The table below gives the band gaps of 17 crystals that contain boron, calculated with HSE06 in VASP. Prior to these calculations, all structures had been relaxed using rev-vdW-DF2. The mean atomic mass listed here requires no calculation beyond averaging the atomic masses in the formula.

```
crystal      structure  band gap (eV)  mean atomic mass (u)
BN           rock salt            2.1                    12
BN         zinc blende            5.8                    12
BN            wurtzite            6.6                    12
AlB5N6            Amm2            3.8                    14
Al3B5N8           Pmm2            4.9                    15
Al3B5N8             Pm            3.6                    15
AlBCO             P3m1            2.4                    16
B3P2N             Cmcm            0.3                    18
B2SbN3        P6_3/mcm            1.3                    31
AlIn2B3N6          P-6            3.2                    31
AlBAsN            P3m1            0.0                    32
GaBP2            P-6m2            1.5                    36
AlBSbN            P3m1            0.0                    43
BSb               Fmm2            0.0                    66
BSb           P6_3/mmc            0.0                    66
AlB2Sb3           Fmm2            0.0                    69
BSbAs2           P-3m1            0.0                    71
```

On balance, a higher mean atomic mass goes with a smaller band gap in this set. Al3B5N8 (Pmm2) and BN (rock salt) illustrate an exception: the mean atomic mass of Al3B5N8 (Pmm2) (15 u) is higher than that of BN (rock salt) (12 u), but the band gap of Al3B5N8 (Pmm2) (4.9 eV) is larger than that of BN (rock salt) (2.1 eV). The 6 crystals that contain antimony have a mean band gap of 0.2 eV, against 3.1 eV for the rest.